# Minimum direct gap and effective hole mass for a set of crystals that contain aluminium

Here you find 16 crystals that contain aluminium. For each of them, the minimum direct gap and effective hole mass were calculated with PBE in CP2K, and the table shows the results.

| crystal | minimum direct gap (eV) | hole mass (mₑ) |
|---|---|---|
| YSc2AlN4 (P2/m) | 0.300 | 0.326 |
| Al2In4AsP5 (Pm) | 0.773 | 0.368 |
| AlBiSe3 (R3c) | 1.066 | 0.464 |
| ScAlIn2N4 (P2/m) | 1.194 | 0.459 |
| Al4InN5 (R3m) | 1.301 | 0.701 |
| AlBiO3 (I4/mcm) | 1.503 | 1.390 |
| AlGa6P7 (R3m) | 1.593 | 0.217 |
| AlGa2P3 (C222) | 1.775 | 0.248 |
| HfAlN2F (P-6m2) | 1.963 | 0.479 |
| YAlN2 (R-3m) | 2.118 | 0.440 |
| La2ScAl3O9 (Cmmm) | 2.425 | 0.815 |
| ZrAl2PbO6 (R32) | 2.792 | 1.316 |
| Lu2YAl3O9 (Cmmm) | 3.620 | 0.747 |
| LuScAl2O6 (P-3m1) | 4.081 | 1.146 |
| ScAl2GaO6 (R3) | 4.464 | 1.666 |
| YAlO3 (R-3) | 4.830 | 1.770 |

On the whole, the minimum direct gap rises with the effective hole mass: where the effective hole mass is larger, the minimum direct gap is mostly larger too. Not every pair fits. Take AlBiSe3 (effective hole mass 0.464 mₑ, minimum direct gap 1.066 eV) and AlGa2P3 (effective hole mass 0.248 mₑ, minimum direct gap 1.775 eV): AlBiSe3 has the larger effective hole mass, yet its minimum direct gap is smaller.